**Results for crystals of two elements: minimum direct gaps**

The table lists the minimum direct gaps of 15 crystals of two elements, which we calculate with revTPSS in VASP. We relax the crystal structures with PBEsol before these calculations. The formula alone gives the mean atomic mass, so this column is not a calculated result.

```
crystal             minimum direct gap (eV)  mean atomic mass (u)
Si3Ge (P-3m1)                          0.75                    39
Si9Ge (I-4m2)                          0.48                    33
SiO2 (P4_12_12)                        5.93                    20
SiSn (zinc blende)                     0.86                    73
Al2O3 (R-3c)                           6.19                    20
CdTe (zinc blende)                     1.00                   120
Ga2O3 (R-3c)                           3.06                    37
GeO2 (P3_121)                          3.72                    35
SiO2 (P3_121)                          6.33                    20
AlSb (Pa-3)                            0.16                    74
ZnO (rock salt)                        2.18                    41
SiO2 (P6_222)                          6.10                    20
In2O3 (R-3c)                           1.23                    56
Si7Ge (R3m)                            1.42                    34
HfO2 (rutile)                          4.09                    70
```

Crystals with a higher mean atomic mass mostly have a smaller minimum direct gap. HfO2 and Si9Ge go against this tendency: HfO2 has the higher mean atomic mass (70 u against 33 u), yet its minimum direct gap is larger, 4.09 eV against 0.48 eV.